The table lists the minimum direct gaps of 10 crystals that contain yttrium, calculated with r2SCAN in Quantum ESPRESSO 7.5. We take the crystal structures from an earlier relaxation with PBE. The mean atomic mass does not come from the calculations. It follows from the formula.

```
crystal           minimum direct gap (eV)  mean atomic mass (u)
KYS2 (R-3m)                          3.51                 48.03
Na2YAuF6 (Fm-3m)                     1.42                 44.58
LaYSc2O6 (R32)                       4.58                 41.37
Y2ZnO4 (R3m)                         2.74                 43.88
YNbO4 (P2_1)                         3.53                 40.97
YAlO3 (R-3c)                         5.73                 32.78
YN (P6_3/mmc)                        1.40                 51.46
YScO3 (Pnma)                         5.14                 36.37
LaYO3 (P-3m1)                        4.48                 55.16
YN (WC type)                         0.25                 51.46
```

A higher mean atomic mass tends to go with a smaller minimum direct gap. LaYO3 breaks the pattern relative to Na2YAuF6. Its mean atomic mass is higher (55.16 u against 44.58 u), and still its minimum direct gap is larger (4.48 eV against 1.42 eV). YAlO3 has the largest minimum direct gap in the table, 5.73 eV, and YN (WC type) the smallest, 0.25 eV. Of the crystals, 6 contain oxygen. Their mean minimum direct gap is 4.37 eV, compared with 1.65 eV for the rest.